**Computed values of formation energy and band gap for crystals that contain zinc**

The following table contains calculated formation energy and band gap for 18 crystals that contain zinc. The calculations used PBEsol as implemented in GPAW.

```
crystal        structure  formation energy (eV/atom)  band gap (eV)
CaHf4Zn2SnO12       Immm                      -2.762          3.499
Mg3ZnSiGeO8         P3m1                      -2.335          3.259
MgZn8SnO10           P-4                      -1.512          0.695
Ba2ZnAs2            Ibam                      -0.949          0.525
HfZnCu2S4          I-42m                      -0.802          1.224
ZnCuO2              Pmma                      -0.699          0.000
ZnHgS2                P2                      -0.390          0.373
Zn2Cu4GeSnSe8       Amm2                      -0.348          0.000
Zn3TeSe2           P-3m1                      -0.324          0.000
LiLaZn4Ge4          P4mm                      -0.286          0.000
ZnHg3Te4           P-43m                      -0.222          0.000
Zn4Cu2AuRh          Pmmm                      -0.218          0.000
ZnSn3Te4           Pm-3m                      -0.215          0.000
ZnCu                P4mm                      -0.072          0.000
ZnNiAs2Te2        Pmn2_1                      -0.055          0.000
Zn2HgPb            F-43m                       0.243          0.000
Zn2BiSbN4          I-4m2                       0.509          0.000
ZnCo2C           Heusler                       0.872          0.000
```

A higher formation energy tends to accompany a smaller band gap, though not in every case. HfZnCu2S4 and MgZn8SnO10 are one exception. HfZnCu2S4 has the higher formation energy of the two, -0.802 eV/atom compared with -1.512 eV/atom, while its band gap, 1.224 eV, is larger than that of MgZn8SnO10, 0.695 eV. The formation energy is highest for ZnCo2C, at 0.872 eV/atom, and lowest for CaHf4Zn2SnO12, at -2.762 eV/atom. The 4 crystals that contain oxygen have a mean formation energy of -1.827 eV/atom, the others a mean of -0.161 eV/atom.